# Volume per atom and density of states near the Fermi level for a set of crystals of space group P6/mmm

The values below are calculated, not measured. They give the volume per atom and density of states near the Fermi level of 9 crystals of space group P6/mmm, from PBE runs in VASP.

```
crystal,volume per atom (Å³),DOS within 0.2 eV of the Fermi level (states/eV per atom)
SnC6,17.227,0.251
NaAg2,20.442,0.260
GaC6,14.487,0.273
SrCu5,16.361,0.474
MoGe,18.348,0.615
ZrCr3B2,11.473,0.657
VAl2,14.787,0.956
BaPd5,19.787,0.992
NdPt5,18.756,1.726
```

Knowing the density of states near the Fermi level of a crystal here does not tell us much about its volume per atom. Of all crystals here, NaAg2 has the largest volume per atom. Its value is 20.442 Å³. The smallest volume per atom belongs to ZrCr3B2, with 11.473 Å³.